**The densities of states near the Fermi level of crystals that contain copper**

We calculated the densities of states near the Fermi level of 14 crystals that contain copper with PBE, using SIESTA 5.4.2, and collect the results here. All calculations start from structures relaxed with PBEsol. The mean atomic mass is included for reference and follows from the formula, not from any calculation.

| crystal | DOS within 0.2 eV of the Fermi level (states/eV per atom) | mean atomic mass (u) |
|---|---|---|
| Cu3Ag3SnSb (Pmm2) | 0.21 | 94.3 |
| Cu3Te2 (P4mm) | 0.38 | 89.2 |
| InNi2Cu (Amm2) | 0.47 | 73.9 |
| CuSe2 (Pnnm) | 0.48 | 73.8 |
| Al3CuPtRh (Pmmm) | 0.36 | 73.7 |
| LaNi4Cu (P-6m2) | 0.93 | 72.9 |
| Cr2GaCuSe6 (R3) | 0.34 | 71.1 |
| LaCu2Si2 (I4/mmm) | 0.28 | 64.4 |
| NiCu5 (C2/m) | 0.43 | 62.7 |
| Co3Cu2 (C2/m) | 0.99 | 60.8 |
| CdCuS2 (R3m) | 0.53 | 60.0 |
| TiAlCu2 (P4mm) | 0.63 | 50.5 |
| Al3Cu2 (R-3m) | 0.32 | 41.6 |
| Ca2CuCl2O2 (I4/mmm) | 0.13 | 35.2 |

Of all the crystals listed, Co3Cu2 has the highest density of states near the Fermi level (0.99 states/eV per atom) and Ca2CuCl2O2 the lowest (0.13 states/eV per atom). Knowing the density of states near the Fermi level of a crystal here tells you little about its mean atomic mass.